The following 12 crystals that contain phosphorus were calculated with PBE in GPAW. The table gives their net spin moment per atom, density and mean nearest-neighbour distance.

```
crystal	structure	net moment per atom (μB)	density (g/cm³)	mean nearest-neighbour distance (Å)
Li2CrCoP2	P-4m2	0.280	3.7	2.393
Mn2PBr	Cm	0.000	4.6	2.399
CaCo2P2	I4/mmm	0.234	5.1	2.395
Fe4P	P-43m	1.558	6.1	2.107
MnCoP	Pnma	0.992	7.1	2.263
MnFeNi2P2	Pmn2_1	0.533	7.2	2.220
Fe3CoNi2P3	Amm2	0.523	7.3	2.226
Fe6AsP2	P-6	1.023	7.4	2.303
Fe4AsP	P4mm	0.000	7.5	2.288
Fe4BiP	P4mm	0.000	8.8	2.364
MnAuP	P-62m	1.321	9.5	2.471
HfMnP	P4/nmm	0.582	10.1	2.481
```

No consistent trend links the net spin moment per atom to the mean nearest-neighbour distance across these crystals.